### Elastic constant C44, Young's modulus and band gap across crystals of space group I-4m2 that contain tin

This covers 6 crystals of space group I-4m2 that contain tin. For each one the table gives elastic constant C44, Young's modulus and band gap, calculated with r2SCAN in the unnamed code.

| crystal | C44 (GPa) | Young's modulus (GPa) | band gap (eV) |
|---|---|---|---|
| Si4Ge5Sn | 67 | 135.7 | 0.4 |
| CaCoNiSn2 | 16 | 67.0 | 0.0 |
| HfSi2SnO8 | 104 | 275.4 | 3.7 |
| Si4SnC5 | 206 | 395.4 | 1.4 |
| Si2Ge3Sn | 62 | 125.8 | 0.4 |
| CuAg2Sn | 34 | 55.0 | 0.0 |

There is a rough trend. A larger band gap mostly comes with a higher Young's modulus. Si4SnC5 and HfSi2SnO8 are a counterexample. With 3.7 eV against 1.4 eV, HfSi2SnO8 has the larger band gap. But its Young's modulus is lower: 275.4 GPa, against 395.4 GPa for Si4SnC5.